Table of formation energy and volume per atom for crystals that contain magnesium

This memo reports formation energy and volume per atom for 18 crystals that contain magnesium. All values come from r2SCAN+D3(BJ) calculations in the unnamed code.

```
crystal                formation energy (eV/atom)  volume per atom (Å³)
MgHgTe2 (I-42d)                           −0.5908                33.964
MgHg4Te4Se (R3m)                          −0.3437                33.330
Mg4Hg2Te3Se3 (P3m1)                       −0.8833                30.148
MgZn2Te3 (Imm2)                           −0.6861                29.718
MgHgBi (half-Heusler)                      0.0304                27.792
Mg2AsPSe6 (R3)                            −0.6731                24.234
MgGa2Se4 (R-3m)                           −0.9238                23.948
MgAl2Se4 (R-3m)                           −1.1338                23.836
MgCdCl4 (C2/m)                            −1.8086                23.508
MgSn2O3 (Cmme)                            −1.7308                17.326
MgSnO2 (P4mm)                             −1.9200                17.280
MgSnO2 (Pmm2)                             −1.9201                16.546
MgZnCdO3 (Cm)                             −1.8716                13.032
Mg2Bi3SbO12 (Cmm2)                        −1.5720                12.211
MgBiSbO6 (P4_2nm)                         −1.7156                11.844
Mg2BiSb3O12 (Cmm2)                        −1.8577                11.470
MgSi2SnO7 (C2)                            −2.7537                11.162
MgMoN2 (P6_3/mmc)                         −1.1345                 9.530
```

A larger volume per atom usually goes with a higher formation energy in this set. Compare MgSnO2 (P4mm) and MgMoN2. The volume per atom of MgSnO2 (P4mm) is larger, 17.280 Å³ against 9.530 Å³, yet its formation energy of −1.9200 eV/atom is lower than the −1.1345 eV/atom of MgMoN2. For the 4 crystals that contain mercury, the formation energy averages −0.4468 eV/atom. The rest average −1.5501 eV/atom. MgHgBi has the highest formation energy in the table, at 0.0304 eV/atom, and MgSi2SnO7 the lowest, at −2.7537 eV/atom.